# On the lattice parameter a, formation energy and density of crystals of space group Pmm2 that contain antimony

The table lists the lattice parameter a, formation energy and density of 8 crystals of space group Pmm2 that contain antimony, calculated with LDA in VASP. The mean atomic mass followed directly from the chemical formula. Volumes from LDA are usually a little smaller than measured ones, which makes the densities slightly too high.

\begin{tabular}{lrrrr}
\hline
crystal & a (Å) & formation energy (eV/atom) & mean atomic mass (u) & density (g/cm³) \\
\hline
Al6Sb2As3P & 4.0892 & -0.3444 & 55.1 & 3.808 \\
Ga6Sb2As3P & 4.0554 & -0.2318 & 76.5 & 5.415 \\
Al3Ga3Sb4As2 & 4.2078 & -0.1832 & 77.2 & 4.892 \\
Al2In2SbAs3 & 4.2174 & -0.2524 & 78.8 & 4.978 \\
Ga2In2SbAs3 & 4.2020 & -0.1853 & 89.5 & 5.681 \\
Cu3Pd3Sb2 & 4.4319 & -0.2091 & 94.2 & 10.605 \\
In6Sb2As3P & 4.3578 & -0.1378 & 99.0 & 5.662 \\
In3Sb & 3.1077 & 0.0374 & 116.6 & 7.615 \\
\hline
\end{tabular}

We saw no clear link between the mean atomic mass and the lattice parameter a of these crystals. Of all entries, the lattice parameter a was largest for Cu3Pd3Sb2 (4.4319 Å) and smallest for In3Sb (3.1077 Å).